# Films with (110) faces: mean nearest-neighbour distance and surface energy

Calculations with SevenNet-l3i5 in SevenNet gave the mean nearest-neighbour distance and surface energy of 10 films with (110) faces. The table shows the results.

| crystal | crystal structure | film | mean nearest-neighbour distance (Å) | surface energy (J/m²) |
|---|---|---|---|---|
| Nb(110) | bcc | 13.9 Å | 2.80 | 1.984 |
| HfRu(110) | CsCl type | 9.1 Å | 2.76 | 1.683 |
| InAs(110) | zinc blende | 10.7 Å | 2.67 | 0.427 |
| AlPt(110) | CsCl type | 17.3 Å | 2.62 | 0.835 |
| CuI(110) | zinc blende | 19.0 Å | 2.59 | 0.103 |
| GaAgSe2(110) | I-42d | 6.3 Å | 2.44 | 0.294 |
| MgO(110) | rock salt | 10.5 Å | 2.07 | 2.081 |
| ZnO(110) | rock salt | 9.2 Å | 2.06 | 1.335 |
| BAs(110) | zinc blende | 10.2 Å | 2.05 | 1.018 |
| Al2InN3(110) | Cmc2_1 | 14.7 Å | 1.92 | 1.674 |

The lowest surface energy belongs to CuI(110) (0.103 J/m²). The highest belongs to MgO(110) (2.081 J/m²). The mean nearest-neighbour distance and the surface energy appear unrelated in this table. MgO(110) and BAs(110) match closely in mean nearest-neighbour distance (2.07 Å, 2.05 Å). Yet the surface energy of MgO(110) is 2.081 J/m², while that of BAs(110) is 1.018 J/m².